### Comparing crystals of four elements by electronic permittivity and formation energy

This page gives calculated electronic permittivity and formation energy for 6 crystals of four elements. The calculations were done in VASP 6.6.1 at the PBEsol level.

| crystal | structure | electronic relative permittivity | formation energy (eV/atom) |
|---|---|---|---|
| YScAl2O6 | I-42m | 4.669 | −3.321 |
| NaLaZr2O6 | Imm2 | 4.840 | −3.280 |
| Ba3ZrTi2O9 | P-3m1 | 6.007 | −3.276 |
| KAlSiO4 | P6_3 | 2.478 | −2.858 |
| ScZnGaO4 | R3m | 4.431 | −2.425 |
| MgZn2CdS4 | Pm | 5.621 | −0.901 |

Sorting by electronic permittivity does not bring the formation energy into any recognisable order.